# Exercise: comparing minimum direct gap and surface energy across films that contain fluorine

In this exercise we look at 9 films that contain fluorine. For each one, the minimum direct gap and surface energy were calculated with PBE, using FLEUR.

```
crystal        crystal structure    film  minimum direct gap (eV)  surface energy (J/m²)
CdF2(111)               fluorite  19.0 Å                    3.282                   0.32
MgZnF4(100)                 Cmmm  16.8 Å                    4.440                   0.45
CsKF2(110)                P4/mmm   5.8 Å                    4.528                   0.09
CsNaF2(11-20)               R-3m   9.5 Å                    4.549                   0.16
RbF(001)               rock salt   8.6 Å                    5.026                   0.15
KF(001)                rock salt   8.1 Å                    5.333                   0.18
SrF2(311)               fluorite  10.6 Å                    5.411                   0.80
NaF(001)               rock salt   9.4 Å                    5.709                   0.27
BaF2(111)               fluorite   7.2 Å                    6.191                   0.27
```

The largest minimum direct gap in the table belongs to BaF2(111) (6.191 eV). The smallest belongs to CdF2(111) (3.282 eV). The surface energy and the minimum direct gap do not seem to follow each other here in any clear way.